**Table of maximum zone-centre phonon frequency without LO shift and Debye temperature: crystals of four elements**

I ran SevenNet-l3i5 calculations in SevenNet for 11 crystals of four elements and collected their maximum zone-centre phonon frequency without LO shift and Debye temperature in the table below.

| crystal | max. phonon at Γ, no LO shift (cm⁻¹) | elastic Debye temperature (K) |
|---|---|---|
| CuAgAu2Sn4 (P2/m) | 161.79 | 154.25 |
| KCeRu2O6 (P4/mmm) | 759.20 | 413.44 |
| PdPt2RuSi4 (Pm) | 374.35 | 273.54 |
| Mg3NiSi2O8 (Pmc2_1) | 929.56 | 673.95 |
| MnFe2Ni5Pd4 (Pmm2) | 308.29 | 391.76 |
| Hf2TiRuO8 (P2) | 741.58 | 420.52 |
| ZrSi2SnO8 (I-4m2) | 968.84 | 623.92 |
| ZrHfCN (P4/mmm) | 512.60 | 553.04 |
| Zn2CdHg3Te6 (P3m1) | 154.08 | 143.98 |
| HfSiGe2O8 (Pmmm) | 881.37 | 646.90 |
| TiCdCu2Se4 (I-42m) | 305.22 | 192.81 |

The Debye temperature ranges from 143.98 K for Zn2CdHg3Te6 to 673.95 K for Mg3NiSi2O8. Sorting by Debye temperature roughly sorts by maximum zone-centre phonon frequency without LO shift too, since higher Debye temperatures tend to come with higher maximum zone-centre phonon frequencies without LO shift. An exception is ZrHfCN: its Debye temperature is higher than that of KCeRu2O6 (553.04 K against 413.44 K), yet its maximum zone-centre phonon frequency without LO shift is lower (512.60 cm⁻¹ against 759.20 cm⁻¹). I split the table: the 5 crystals that contain oxygen average 555.75 K in Debye temperature, the remaining ones 284.90 K.